Mean nearest-neighbour distance and ionisation energy of films that contain arsenic

Listed: 14 films that contain arsenic, with their mean nearest-neighbour distance and ionisation energy from PBEsol calculations in VASP.

```
crystal             crystal structure    film  mean nearest-neighbour distance (Å)  ionisation energy (eV)
In3As2N(100)                    I-4m2   4.1 Å                                2.342                     4.7
Al2In3Sb4As(11-20)                R3m   6.7 Å                                2.675                     4.8
GaBSbAs(11-20)                    R3m   7.7 Å                                2.188                     4.9
Al2Ga3Sb3As2(010)                  Cm   6.3 Å                                2.515                     4.9
AlGaAsP(010)                   Pmc2_1  13.6 Å                                2.376                     5.2
Ga4InAs2P3(010)                    Cm   5.9 Å                                2.384                     5.2
GaInAsP(010)                       Pm   6.1 Å                                2.420                     5.2
Al3In2As5(11-20)                  R3m   8.3 Å                                2.480                     5.2
Al4GaAs5(100)                    Imm2   6.0 Å                                2.446                     5.3
Al3In2SbAs4(11-20)                R3m   4.2 Å                                2.473                     5.4
Al2GaAs2P(11-20)                 P3m1   5.9 Å                                2.394                     5.4
Mg2AsCl(11-20)                    R3m   4.4 Å                                2.459                     5.4
Al3InAs4(010)                      Cm   8.2 Å                                2.463                     5.4
BeSiAs2(110)                    I-42d   3.8 Å                                2.232                     5.6
```

Of all entries, Al2In3Sb4As(11-20) has the largest mean nearest-neighbour distance and GaBSbAs(11-20) the smallest: 2.675 Å and 2.188 Å. The ionisation energy does not follow the mean nearest-neighbour distance in any clear way.